### Crystals of four elements and their computed transverse speed of sound, shear modulus and volume per atom

The transverse speed of sound, shear modulus and volume per atom shown in the table for 14 crystals of four elements are not measured but computed, using MACE-MPA-0 as implemented in MACE. The column for mean atomic mass stands apart from the rest, because it is determined by the formula rather than obtained from the calculations.

| crystal | mean atomic mass (u) | transverse speed of sound (km/s) | shear modulus (GPa) | volume per atom (Å³) |
|---|---|---|---|---|
| CsTlI2Br (P4/mmm) | 134.2 | 1.0 | 4.6 | 47.3 |
| Cs2AuBiI6 (P4/mmm) | 143.3 | 1.2 | 7.0 | 47.2 |
| CaZnTeSe (P3m1) | 78.0 | 1.4 | 7.4 | 33.2 |
| TiTaTe2Se2 (Pm) | 107.0 | 1.5 | 14.1 | 27.6 |
| CdSnSeS (P4/mmm) | 85.5 | 1.9 | 20.1 | 24.4 |
| LaLuBiP (R3m) | 138.5 | 2.1 | 35.0 | 28.4 |
| SrScFe4Ge4 (C2/m) | 64.6 | 2.5 | 39.3 | 16.4 |
| SrHf2SnO6 (Pmm2) | 65.9 | 2.9 | 65.2 | 14.5 |
| Ca6SnPbO2 (Fm-3m) | 59.8 | 3.1 | 41.5 | 23.4 |
| Mg2Zn3CdO6 (Pmmm) | 37.8 | 3.3 | 63.0 | 10.7 |
| Mg8Si2GeSn (I4/mmm) | 36.8 | 3.3 | 29.6 | 22.6 |
| Ti2NiPdSi2 (Pmc2_1) | 52.8 | 3.6 | 79.5 | 14.1 |
| La4HfTi3O14 (R-3m) | 50.1 | 3.7 | 84.2 | 13.4 |
| KLaTi2O6 (Fm-3m) | 37.0 | 4.6 | 105.6 | 12.1 |

- Crystals with a higher shear modulus tend to have a higher transverse speed of sound as well, although this is a tendency rather than a strict rule.
- Compare SrHf2SnO6 with Mg8Si2GeSn: SrHf2SnO6 has the higher shear modulus, 65.2 GPa against 29.6 GPa, while its transverse speed of sound of 2.9 km/s is lower than the 3.3 km/s of Mg8Si2GeSn.
- Averaged over the 5 crystals that contain oxygen, the shear modulus comes to 71.9 GPa. The remaining crystals give a mean of 26.3 GPa.
- The two ends of the table in shear modulus are KLaTi2O6, with 105.6 GPa, and CsTlI2Br, with 4.6 GPa, the former having the highest shear modulus and the latter the lowest shear modulus.